# Calculated effective hole mass, Poisson's ratio and Debye temperature of crystals of space group P3m1

The table lists the effective hole mass, Poisson's ratio and Debye temperature of 11 crystals of space group P3m1, as calculated with PBE in the unnamed plane-wave code.

| crystal | hole mass (mₑ) | Poisson's ratio | elastic Debye temperature (K) |
|---|---|---|---|
| AlIn2AsP2 | 0.124 | 0.2752 | 311 |
| MgZnCdTe3 | 0.228 | 0.3210 | 181 |
| Zn3Cd3Se5S | 0.285 | 0.3305 | 219 |
| Zn2CdHgS4 | 0.322 | 0.3303 | 244 |
| MgZnSe2 | 0.345 | 0.3264 | 249 |
| ZrSnC2 | 0.372 | 0.3089 | 409 |
| ZnCd5SeS5 | 0.400 | 0.3482 | 222 |
| Mg3TeS2 | 0.459 | 0.3374 | 274 |
| CaTiSO2 | 0.802 | 0.3287 | 482 |
| ScAlP2 | 2.310 | 0.3824 | 321 |
| SrCeO3 | 3.067 | 0.3821 | 282 |

Where the Poisson's ratio is higher, the effective hole mass is, as a rule, larger too. This tendency is not followed by Zn3Cd3Se5S and ZrSnC2. Although Zn3Cd3Se5S has the higher Poisson's ratio (0.3305 against 0.3089), its effective hole mass is smaller (0.285 mₑ against 0.372 mₑ). Of all entries, the effective hole mass is largest for SrCeO3 (3.067 mₑ) and smallest for AlIn2AsP2 (0.124 mₑ). It cannot be concluded from calculations of this kind that all of these crystals can be made. Some exist only on paper.